Density, band gap and formation energy for a set of crystals of two elements

We consider 7 crystals of two elements. Their density, band gap and formation energy, given in the table, are results of PBEsol+D3(BJ) calculations carried out in GPAW. The column of mean atomic masses is derived from the formulas and not from the calculations.

\begin{tabular}{lrrrrr}
\hline
crystal & structure & density (g/cm³) & band gap (eV) & formation energy (eV/atom) & mean atomic mass (u) \\
\hline
CaSi2 & I4\_1/amd & 2.770 & 0.000 & -0.495 & 32 \\
CsCl & rock salt & 3.594 & 4.986 & -2.152 & 84 \\
GaSe & P6\_3mc & 5.323 & 0.784 & -0.523 & 74 \\
GeC & wurtzite & 5.949 & 2.280 & 0.345 & 42 \\
CaZn5 & P6/mmm & 6.362 & 0.000 & -0.235 & 61 \\
ZnTe & P6\_422 & 6.690 & 0.718 & -0.228 & 96 \\
Al2Pb & CdI2 type & 6.898 & 0.000 & 0.256 & 87 \\
\hline
\end{tabular}

A general tendency may be observed here: the higher the formation energy, the higher, as a rule, the density. The tendency does not hold in every case. Compare GeC and ZnTe: the former has the higher formation energy (0.345 eV/atom against -0.228 eV/atom), but its density is lower (5.949 g/cm³ against 6.690 g/cm³). The band gaps obtained with PBEsol+D3(BJ) usually fall below the measured values.